# Crystals of space group I4_1/amd, with calculated formation energy, maximum zone-centre phonon frequency without LO shift, band gap and minimum optical phonon frequency

This entry gives formation energy, maximum zone-centre phonon frequency without LO shift, band gap and minimum optical phonon frequency for 7 crystals of space group I4_1/amd. The values come from r2SCAN calculations in VASP.

<table>
<tr><th>crystal</th><th>formation energy (eV/atom)</th><th>max. phonon at Γ, no LO shift (cm⁻¹)</th><th>band gap (eV)</th><th>min. optical phonon at Γ (cm⁻¹)</th></tr>
<tr><td>LuInN2</td><td>-1.01</td><td>512</td><td>1.550</td><td>118</td></tr>
<tr><td>HfCdN2</td><td>-0.97</td><td>542</td><td>1.016</td><td>-38</td></tr>
<tr><td>Si2Ge</td><td>0.01</td><td>489</td><td>0.660</td><td>112</td></tr>
<tr><td>YInN2</td><td>-0.98</td><td>506</td><td>1.628</td><td>120</td></tr>
<tr><td>ScInN2</td><td>-1.04</td><td>522</td><td>1.885</td><td>146</td></tr>
<tr><td>HfO2</td><td>-3.90</td><td>666</td><td>5.056</td><td>121</td></tr>
<tr><td>MgHfN2</td><td>-1.77</td><td>584</td><td>1.246</td><td>136</td></tr>
</table>

For band gap, the top value is 5.056 eV, for HfO2. The bottom value is 0.660 eV, for Si2Ge. A higher formation energy mostly goes with a smaller band gap in this table. Compare YInN2 with MgHfN2. YInN2 has the higher formation energy (-0.98 eV/atom against -1.77 eV/atom), but its band gap is larger (1.628 eV against 1.246 eV). The phonon frequencies are listed below. A negative entry marks an imaginary frequency, which shows that this form of the structure is not stable.